### Calculated band gap, maximum zone-centre phonon frequency without LO shift and minimum optical phonon frequency of crystals that contain aluminium

Below, 7 crystals that contain aluminium are compared by their band gap, maximum zone-centre phonon frequency without LO shift and minimum optical phonon frequency, each calculated with PBEsol as implemented in ABINIT.

| crystal | structure | band gap (eV) | max. phonon at Γ, no LO shift (cm⁻¹) | min. optical phonon at Γ (cm⁻¹) |
|---|---|---|---|---|
| AlRu2W | Heusler | 0.000 | 316.2 | 147.4 |
| Al4SbP3 | P-43m | 0.467 | 404.8 | 96.0 |
| Y3AlO | Pm-3m | 0.000 | 431.2 | 151.3 |
| AlBP2 | P3m1 | 0.284 | 695.6 | 119.3 |
| AlGaIn2O6 | P-6m2 | 1.801 | 720.0 | 87.4 |
| Al5C3N | P6_3/mmc | 1.343 | 836.7 | 87.2 |
| AlBAsN | R3m | 0.173 | 865.8 | 151.8 |

In this set the minimum optical phonon frequency and the band gap pull in opposite directions: where the minimum optical phonon frequency is higher, the band gap is mostly smaller. Not every crystal follows this pattern. Compare AlBAsN and AlRu2W, whose minimum optical phonon frequency values are 151.8 cm⁻¹ and 147.4 cm⁻¹, respectively. Although the minimum optical phonon frequency of AlBAsN is higher, its band gap (0.173 eV) is larger than that of AlRu2W (0.000 eV).